We calculated effective electron mass, band gap and effective hole mass for 9 crystals of space group P1. The method was r2SCAN and the program was VASP. The results are collected in the table below. These results rest on structures relaxed with PBEsol, which is another method than the one used here.

| crystal | electron mass (mₑ) | band gap (eV) | hole mass (mₑ) |
|---|---|---|---|
| Ba4SiGe3O12 | 0.456 | 4.345 | 3.901 |
| Ba4Si3GeO12 | 0.499 | 4.854 | 3.769 |
| ScAl6GaN8 | 0.306 | 4.242 | 2.006 |
| LiZnPTeSe3 | 0.831 | 1.404 | 0.674 |
| Al10Sb5As4P | 0.350 | 1.339 | 0.350 |
| Si3GeSnC | 0.232 | 0.466 | 0.250 |
| Si22GeSn | 0.268 | 0.673 | 0.214 |
| Si20Ge2SnPb | 0.275 | 0.338 | 0.203 |
| Al3Ga4InSb8 | 0.074 | 0.495 | 0.134 |

The effective hole mass and the effective electron mass tend to move together. A crystal with a larger effective hole mass usually has a larger effective electron mass as well. The tendency does not hold everywhere. Take Ba4SiGe3O12 and LiZnPTeSe3. The effective hole mass of Ba4SiGe3O12 is 3.901 mₑ and that of LiZnPTeSe3 is 0.674 mₑ, so Ba4SiGe3O12 has the larger effective hole mass. Even so, the effective electron mass of Ba4SiGe3O12 is smaller than that of LiZnPTeSe3, 0.456 mₑ compared with 0.831 mₑ. For the effective electron mass, a mean of 0.243 mₑ holds for the 3 crystals that contain aluminium, and a mean of 0.427 mₑ for the others. LiZnPTeSe3 has the largest effective electron mass in the table, 0.831 mₑ. At the other end, Al3Ga4InSb8 has the smallest effective electron mass, 0.074 mₑ.